## Crystals of space group Ama2: longitudinal speed of sound, mean nearest-neighbour distance and bulk modulus

Below you will find 13 crystals of space group Ama2, together with their longitudinal speed of sound, mean nearest-neighbour distance and bulk modulus. These numbers were calculated using SevenNet 0.13.0 and SevenNet-l3i5. The mean atomic mass in the table is not a result of the calculations. It follows directly from the chemical formula.

```json
[
  {"crystal": "Cu2HgSnTe4", "mean atomic mass (u)": 119.60, "longitudinal speed of sound (km/s)": 3.06, "mean nearest-neighbour distance (Å)": 2.665, "bulk modulus (GPa)": 41.3},
  {"crystal": "CdCu2SnTe4", "mean atomic mass (u)": 108.58, "longitudinal speed of sound (km/s)": 3.22, "mean nearest-neighbour distance (Å)": 2.666, "bulk modulus (GPa)": 41.8},
  {"crystal": "ZnCu2GeTe4", "mean atomic mass (u)": 96.94, "longitudinal speed of sound (km/s)": 3.32, "mean nearest-neighbour distance (Å)": 2.593, "bulk modulus (GPa)": 44.2},
  {"crystal": "CdCu2GeTe4", "mean atomic mass (u)": 102.82, "longitudinal speed of sound (km/s)": 3.36, "mean nearest-neighbour distance (Å)": 2.642, "bulk modulus (GPa)": 44.5},
  {"crystal": "Ag2HgSnS4", "mean atomic mass (u)": 82.91, "longitudinal speed of sound (km/s)": 3.53, "mean nearest-neighbour distance (Å)": 2.490, "bulk modulus (GPa)": 49.2},
  {"crystal": "BaTiSnPbO6", "mean atomic mass (u)": 60.71, "longitudinal speed of sound (km/s)": 3.76, "mean nearest-neighbour distance (Å)": 2.063, "bulk modulus (GPa)": 49.4},
  {"crystal": "MgAg2SnS4", "mean atomic mass (u)": 60.87, "longitudinal speed of sound (km/s)": 4.07, "mean nearest-neighbour distance (Å)": 2.468, "bulk modulus (GPa)": 49.5},
  {"crystal": "Zn2SiGeAs4", "mean atomic mass (u)": 66.40, "longitudinal speed of sound (km/s)": 4.22, "mean nearest-neighbour distance (Å)": 2.405, "bulk modulus (GPa)": 58.0},
  {"crystal": "GaCuHg2S4", "mean atomic mass (u)": 82.84, "longitudinal speed of sound (km/s)": 3.79, "mean nearest-neighbour distance (Å)": 2.386, "bulk modulus (GPa)": 60.3},
  {"crystal": "AuPd2Sn", "mean atomic mass (u)": 132.13, "longitudinal speed of sound (km/s)": 3.41, "mean nearest-neighbour distance (Å)": 2.813, "bulk modulus (GPa)": 124.2},
  {"crystal": "Ni2AuSn", "mean atomic mass (u)": 108.27, "longitudinal speed of sound (km/s)": 3.65, "mean nearest-neighbour distance (Å)": 2.628, "bulk modulus (GPa)": 126.0},
  {"crystal": "Mn2FeSn", "mean atomic mass (u)": 71.11, "longitudinal speed of sound (km/s)": 4.96, "mean nearest-neighbour distance (Å)": 2.503, "bulk modulus (GPa)": 131.1},
  {"crystal": "TaNbN2", "mean atomic mass (u)": 75.47, "longitudinal speed of sound (km/s)": 7.19, "mean nearest-neighbour distance (Å)": 2.231, "bulk modulus (GPa)": 335.2}
]
```

Broadly speaking, where the longitudinal speed of sound is higher, the bulk modulus is higher as well. Not every pair follows this. The bulk modulus of BaTiSnPbO6 (49.4 GPa) is lower than that of AuPd2Sn (124.2 GPa), even though BaTiSnPbO6 has a higher longitudinal speed of sound, 3.76 km/s against 3.41 km/s. The bulk modulus ranges from 41.3 GPa for Cu2HgSnTe4 up to 335.2 GPa for TaNbN2.